The table lists minimum optical phonon frequency, mean nearest-neighbour distance, formation energy and band gap for 10 crystals of three elements, calculated at the r2SCAN+rVV10 level with the unnamed plane-wave code.

| crystal | structure | min. optical phonon at Γ (cm⁻¹) | mean nearest-neighbour distance (Å) | formation energy (eV/atom) | band gap (eV) |
|---|---|---|---|---|---|
| Sc4GeTe7 | P-3m1 | 16 | 2.8817 | −1.156 | 0.7 |
| NaAgSe | P4/nmm | 53 | 2.8365 | −0.731 | 0.5 |
| Zr2Hf3Se10 | P-3m1 | 13 | 2.6780 | −1.556 | 0.7 |
| TaCo2Ru | P4/mmm | 147 | 2.6085 | −0.112 | 0.0 |
| ZrPtSe4 | P2/m | −105 | 2.5747 | −0.909 | 0.3 |
| Al3NiPt | P3m1 | 155 | 2.4678 | −0.830 | 0.0 |
| Ti2Te2C | I4/mmm | 99 | 2.3772 | −0.591 | 0.0 |
| Ti2CCl2 | P-3m1 | 147 | 2.2887 | −1.686 | 0.0 |
| SrSnO2 | P4mm | 149 | 2.2465 | −2.158 | 1.4 |
| MgTiO3 | R3c | 253 | 1.8872 | −3.277 | 3.9 |

The mean nearest-neighbour distance ranges from 1.8872 Å for MgTiO3 to 2.8817 Å for Sc4GeTe7. The minimum optical phonon frequency tends to run against the mean nearest-neighbour distance: a larger mean nearest-neighbour distance usually comes with a lower minimum optical phonon frequency. NaAgSe and ZrPtSe4 go against this tendency: NaAgSe has the larger mean nearest-neighbour distance (2.8365 Å against 2.5747 Å), yet its minimum optical phonon frequency is higher (53 cm⁻¹ against −105 cm⁻¹). Another counterexample comes from Al3NiPt, whose mean nearest-neighbour distance (2.4678 Å) is larger than that of Ti2CCl2 (2.2887 Å). Its minimum optical phonon frequency, however, is higher, at 155 cm⁻¹ versus 147 cm⁻¹ for Ti2CCl2. Similar mean nearest-neighbour distances (2.6085 Å for TaCo2Ru, 2.5747 Å for ZrPtSe4) come here with clearly different minimum optical phonon frequencies, 147 cm⁻¹ and −105 cm⁻¹.

Phonon frequencies below zero in this table are imaginary frequencies. Their presence means the structure is not stable in this form.